SevenNet 0.13.0 calculations at the SevenNet-0 level supplied the volume per atom and lattice parameter c of the 7 crystals of space group I-42d that contain tellurium collected here. Unlike the other columns, the mean atomic mass comes straight from the formula rather than from the calculations.

| crystal | volume per atom (Å³) | mean atomic mass (u) | c (Å) |
|---|---|---|---|
| LiInTe2 | 33.9 | 94.2 | 12.7660 |
| AlCuTe2 | 28.0 | 86.4 | 12.0776 |
| MnCdTe2 | 34.1 | 105.6 | 13.0062 |
| LiGaTe2 | 30.8 | 83.0 | 12.1019 |
| HgZnTe2 | 32.9 | 130.3 | 12.7744 |
| AgInTe2 | 35.2 | 119.5 | 13.0275 |
| LiAlTe2 | 30.8 | 72.3 | 11.8933 |

LiAlTe2 has the smallest lattice parameter c in the set, 11.8933 Å, while that of AgInTe2 is the largest, at 13.0275 Å. Sorting the table by lattice parameter c reveals a broad trend: crystals with a larger lattice parameter c mostly have a larger volume per atom too. AlCuTe2 and LiAlTe2 do not fit the pattern. The lattice parameter c of AlCuTe2, 12.0776 Å, is larger than that of LiAlTe2, 11.8933 Å, but its volume per atom is smaller: 28.0 Å³ versus 30.8 Å³. Replacing one element, step by step, by the one below it in the same group raises the lattice parameter c throughout: LiAlTe2 11.8933 Å, LiGaTe2 12.1019 Å, LiInTe2 12.7660 Å. Splitting the table helps: the 3 entries that contain lithium average 12.2537 Å in lattice parameter c, the remaining ones 12.7214 Å.